### Worked example: Young's modulus and lattice parameter a of crystals of space group P-43m that contain arsenic

Below are 10 crystals of space group P-43m that contain arsenic. For each one the Young's modulus and lattice parameter a were calculated with LDA, using CP2K 2026.2.

```
crystal	Young's modulus (GPa)	a (Å)
B4AsN3	585	3.910
B4SbAs3	278	4.849
Ga4AsP3	133	5.456
Al4As3P	112	5.580
GaAl3As4	109	5.629
Ga4SbAs3	100	5.735
Al4SbAs3	100	5.750
GaIn3As4	78	5.943
Al4Sb3As	87	5.984
In4SbAs3	67	6.153
```

As a rule, the Young's modulus is lower in the crystals whose lattice parameter a is larger. The rule is not strict. The trend fails for Al4Sb3As and GaIn3As4. Their lattice parameter a values are 5.984 Å and 5.943 Å. Their Young's modulus values are 87 GPa and 78 GPa. The Young's modulus of Al4Sb3As is higher, although its lattice parameter a is larger. B4AsN3 has the highest Young's modulus in the table, 585 GPa. The lowest Young's modulus belongs to In4SbAs3, with 67 GPa.